## Calculated density and lattice parameter a of crystals with the rock-salt structure

The table lists the density and lattice parameter a of 11 crystals with the rock-salt structure. All values were calculated with LAK in VASP.

| crystal | density (g/cm³) | a (Å) |
|---|---|---|
| LiCl | 2.2 | 5.11 |
| MgS | 2.7 | 5.21 |
| LiF | 2.7 | 3.99 |
| ScP | 3.3 | 5.36 |
| CaTe | 4.2 | 6.44 |
| ZnS | 4.8 | 5.12 |
| VC | 5.7 | 4.18 |
| ZrC | 6.4 | 4.75 |
| PbS | 7.1 | 6.08 |
| NbC | 7.6 | 4.51 |
| TaC | 14.1 | 4.49 |

Compare the density with the lattice parameter a. No clear pattern appears. Going down the group in VC 5.7 g/cm³, NbC 7.6 g/cm³, TaC 14.1 g/cm³, the density rises step by step. 4 crystals in the table contain carbon. Their mean density is 8.4 g/cm³. The other crystals have a mean density of 3.9 g/cm³.